# Computed band gap and effective hole mass across crystals that contain selenium

Calculated with PBE in ABINIT 10.8.3, the band gap and effective hole mass of 14 crystals that contain selenium are collected in the table below.

```
crystal         structure  band gap (eV)  hole mass (mₑ)
Mg3Se2S              P3m1          2.581           0.591
BeSe          zinc blende          2.666           0.361
CsPt2Se3             R-3m          1.018           1.118
Zn4SeS3               R3m          1.444           0.361
KInSe2              I-42d          1.397           0.648
ZnSe               P6_3mc          1.168           0.248
MgZnCd6Se5S3           Cm          0.829           0.308
MgZn5Cd2Se8          P3m1          0.874           0.362
Li2Al2Se3S             Pm          1.025           0.773
ScAlGa2Se6             R3          0.650           0.822
MgCd7Te5Se3            Cm          0.596           0.195
MgZn2SeS2            P3m1          1.592           0.371
Li4SeS               R-3m          3.008           0.646
LiPSe2                 Cc          0.859           0.566
```

The largest band gap in the table belongs to Li4SeS (3.008 eV), the smallest to MgCd7Te5Se3 (0.596 eV). In this set, knowing the effective hole mass of a crystal says little about its band gap.

Close in effective hole mass (0.648 mₑ vs. 0.646 mₑ), KInSe2 and Li4SeS still differ clearly in band gap: 1.397 eV against 3.008 eV. For the 3 entries that contain cadmium, the mean band gap comes to 0.766 eV. For the rest it is 1.583 eV.

These results say nothing about whether each crystal can be made. Several of the candidates exist only on paper.